Crystals of space group Pm that contain nitrogen: Young's modulus, Poisson's ratio and transverse speed of sound

For 14 crystals of space group Pm that contain nitrogen, the Young's modulus, Poisson's ratio and transverse speed of sound were calculated with PET-OMAD-S using UPET 0.3.1. The results are collected in the following table. The column for mean atomic mass requires no calculation of the kind described above. It is determined by the formula.

<table>
<tr><th>crystal</th><th>Young's modulus (GPa)</th><th>mean atomic mass (u)</th><th>Poisson's ratio</th><th>transverse speed of sound (km/s)</th></tr>
<tr><td>Hf2GeN4</td><td>80.68</td><td>69</td><td>0.399</td><td>1.9</td></tr>
<tr><td>HfSi4GeN8</td><td>140.96</td><td>34</td><td>0.381</td><td>3.3</td></tr>
<tr><td>Sc4Ga3PN8</td><td>134.03</td><td>33</td><td>0.349</td><td>3.3</td></tr>
<tr><td>Sc3Ga3In2N8</td><td>136.78</td><td>43</td><td>0.343</td><td>3.1</td></tr>
<tr><td>NbZn2BiN4</td><td>142.35</td><td>61</td><td>0.319</td><td>2.6</td></tr>
<tr><td>Sc2Al3Ga3N8</td><td>199.45</td><td>31</td><td>0.309</td><td>4.2</td></tr>
<tr><td>AlGaIn2N4</td><td>193.93</td><td>48</td><td>0.295</td><td>3.5</td></tr>
<tr><td>Ba3SrBr2N2</td><td>52.24</td><td>86</td><td>0.281</td><td>2.0</td></tr>
<tr><td>Al2GaInN4</td><td>232.49</td><td>37</td><td>0.277</td><td>4.2</td></tr>
<tr><td>Al3InN4</td><td>237.89</td><td>31</td><td>0.276</td><td>4.6</td></tr>
<tr><td>Al3Ga2B3N8</td><td>350.74</td><td>23</td><td>0.252</td><td>5.7</td></tr>
<tr><td>Zr7HfC2N6</td><td>352.93</td><td>58</td><td>0.247</td><td>4.2</td></tr>
<tr><td>Zr3Hf5C2N6</td><td>377.58</td><td>80</td><td>0.244</td><td>3.7</td></tr>
<tr><td>Al2GaB5N8</td><td>426.14</td><td>18</td><td>0.239</td><td>6.6</td></tr>
</table>

Crystals with a higher transverse speed of sound tend to have a higher Young's modulus as well. Comparing Al3InN4 with Zr3Hf5C2N6 gives a counterexample. The transverse speed of sound is higher for Al3InN4 (4.6 km/s against 3.7 km/s), while the Young's modulus is lower (237.89 GPa against 377.58 GPa). Al2GaB5N8 shows the highest Young's modulus, 426.14 GPa, whereas Ba3SrBr2N2 shows the lowest, 52.24 GPa. Whether each of these crystals can be made is not settled by such calculations, and several exist only on paper.